How films with (100) faces compare in electron affinity, minimum direct gap and ionisation energy

Here are 8 films with (100) faces, each with its electron affinity, minimum direct gap and ionisation energy. The numbers come from calculations with HSE06@PBE, run in GPAW. Before these calculations, the structures had already been relaxed with PBEsol.

| crystal | crystal structure | film | electron affinity (eV) | minimum direct gap (eV) | ionisation energy (eV) |
|---|---|---|---|---|---|
| ZrHfO4(100) | Pmmn | 7.2 Å | 1.61 | 5.50 | 7.1 |
| Cd2PbS3(100) | Imm2 | 4.2 Å | 2.78 | 3.40 | 6.2 |
| Al3InO6(100) | – | 12 Å, In at the surface | 2.95 | 4.76 | 7.7 |
| HfO2(100) | – | 12 Å, O at the surface | 2.99 | 5.99 | 8.9 |
| YNbO4(100) | P2_1 | 15.3 Å | 3.46 | 4.59 | 8.0 |
| GaAlSb2(100) | P-4m2 | 19.6 Å | 3.79 | 1.30 | 4.9 |
| Ag2Se(100) | Cmcm | 6.9 Å | 3.90 | 2.09 | 5.8 |
| Ga2InAs2P(100) | Imm2 | 6.1 Å | 4.52 | 1.47 | 5.4 |

At the top of the ionisation energy scale sits HfO2(100), with 8.9 eV. At the bottom sits GaAlSb2(100), with 4.9 eV. In most cases, the crystals with the higher ionisation energy also show the larger minimum direct gap. YNbO4(100) and ZrHfO4(100) go against this tendency. YNbO4(100) has the higher ionisation energy, 8.0 eV against 7.1 eV. Yet its minimum direct gap is smaller, 4.59 eV against 5.50 eV. The 4 crystals that contain oxygen have a mean ionisation energy of 7.9 eV. The others average 5.6 eV.